## Calculated lattice parameter a, maximum zone-centre phonon frequency without LO shift and band gap of crystals with the rock-salt structure that contain oxygen

This table presents the lattice parameter a, maximum zone-centre phonon frequency without LO shift and band gap of 8 crystals with the rock-salt structure that contain oxygen. The values were computed with r2SCAN using the unnamed code. Unlike the other columns, the mean atomic mass is determined by the formula alone and was not calculated.

```
crystal,mean atomic mass (u),a (Å),"max. phonon at Γ, no LO shift (cm⁻¹)",band gap (eV)
MgO,20.2,4.204,399.4,5.684
CaO,28.0,4.795,283.3,4.198
VO,33.5,4.159,316.4,0.000
SrO,51.8,5.160,214.2,3.799
ZrO,53.6,4.576,395.6,0.000
BaO,76.7,5.544,103.9,2.377
YbO,94.5,4.770,289.5,0.000
TaO,98.5,4.463,202.8,0.000
```

The maximum zone-centre phonon frequency without LO shift is highest for MgO, with 399.4 cm⁻¹, and lowest for BaO, with 103.9 cm⁻¹. A larger lattice parameter a is usually accompanied by a lower maximum zone-centre phonon frequency without LO shift in this table.

Not every pair follows the trend. CaO, whose lattice parameter a is larger than that of TaO (4.795 Å versus 4.463 Å), has a maximum zone-centre phonon frequency without LO shift of 283.3 cm⁻¹, which is higher than the 202.8 cm⁻¹ found for TaO. The sequence MgO 399.4 cm⁻¹, CaO 283.3 cm⁻¹, SrO 214.2 cm⁻¹, BaO 103.9 cm⁻¹ shows the maximum zone-centre phonon frequency without LO shift shrinking with each step down the group.